### Calculated ionisation energy and electron affinity for films with (100) faces

For 14 films with (100) faces, we calculated the ionisation energy and electron affinity with r2SCAN+D4 in the unnamed plane-wave code, and the results are listed in the table.

| crystal | crystal structure | film | ionisation energy (eV) | electron affinity (eV) |
|---|---|---|---|---|
| ThSiO4(100) | I4_1/amd | 10.7 Å | 7.1 | 2.204 |
| CaH2(100) | Pnma | 11.8 Å | 5.7 | 2.026 |
| Ag2S3(100) | Fdd2 | 9.0 Å | 5.6 | 4.603 |
| Zn2GaNO2(100) | Cmc2_1 | 4.8 Å | 5.5 | 3.491 |
| KAg2AsO4(100) | I-42m | 11.8 Å | 5.5 | 4.487 |
| InAg2BS4(100) | I-4 | 13.9 Å | 5.2 | 3.625 |
| Ga5AsP3N(100) | Imm2 | 7.5 Å | 5.1 | 4.346 |
| Al2BN3(100) | Cmc2_1 | 8.9 Å | 5.0 | 1.782 |
| MgZn4O5(100) | C2/m | 17.4 Å | 4.9 | 4.715 |
| KAuS(100) | Cmcm | 6.3 Å | 4.7 | 2.218 |
| LaBiTeO2(100) | I4mm | 6.1 Å | 4.6 | 4.222 |
| Ga2AgAsSe2(100) | I-4m2 | 8.0 Å | 4.5 | 4.502 |
| SrCu2O3(100) | Pmmn | 4.0 Å | 4.5 | 4.375 |
| Ba2Cu2O3(100) | C2/m | 19.4 Å | 3.5 | 1.348 |

Of all the crystals listed, MgZn4O5(100) has the largest electron affinity (4.715 eV) and Ba2Cu2O3(100) the smallest (1.348 eV). Sorting the table by electron affinity does not put the ionisation energy in any recognisable order. A similar electron affinity does not mean a similar ionisation energy. For ThSiO4(100) the values are 2.204 eV and 7.1 eV, for KAuS(100) they are 2.218 eV and 4.7 eV. The 3 crystals that contain arsenic have a mean electron affinity of 4.445 eV. For the others the mean is 3.146 eV.